**Calculated formation energy, volume per atom and Young's modulus of crystals that contain carbon**

UPET calculations at the PET-OMat-S level gave the formation energy, volume per atom and Young's modulus of 14 crystals that contain carbon shown in the table.

```
crystal      structure  formation energy (eV/atom)  volume per atom (Å³)  Young's modulus (GPa)
Ge2Pb3C          I-4m2                       0.752                28.339                  48.53
Ni2TeCS2          P2_1                       0.189                15.687                  82.40
In2CS             P3m1                       0.251                21.449                  84.79
Si5Sn2C           Cmm2                       0.330                20.738                 110.69
Si3Ge6C             Cm                       0.208                20.012                 133.45
Si10GeSnC8          P1                       0.217                12.871                 263.38
Ta5Al2C3          R-3m                      −0.582                13.883                 310.67
Hf4CN2            Cccm                      −1.371                13.573                 323.71
VWC             Pna2_1                      −0.326                11.809                 351.17
Zr2Hf2CN3         C2/m                      −1.643                12.131                 362.57
Hf2Nb2CN3           Pm                      −1.294                11.566                 369.49
Hf4TiCrC2N4       Amm2                      −1.307                11.320                 380.96
ZrHf2C2N          P2/m                      −1.316                12.426                 412.40
NbW7C8           Fm-3m                       0.166                10.604                 468.87
```

Crystals with a larger volume per atom mostly have a lower Young's modulus. This does not hold for Si5Sn2C and Ni2TeCS2: Si5Sn2C has the larger volume per atom of the two, 20.738 Å³ compared with 15.687 Å³, while its Young's modulus of 110.69 GPa is higher than the 82.40 GPa of Ni2TeCS2. The same kind of exception occurs for ZrHf2C2N and VWC. Although ZrHf2C2N has the larger volume per atom of the two (12.426 Å³ against 11.809 Å³), its Young's modulus is higher: 412.40 GPa against 351.17 GPa. The calculations say nothing about whether all of these crystals can be made, and some of them exist only on paper.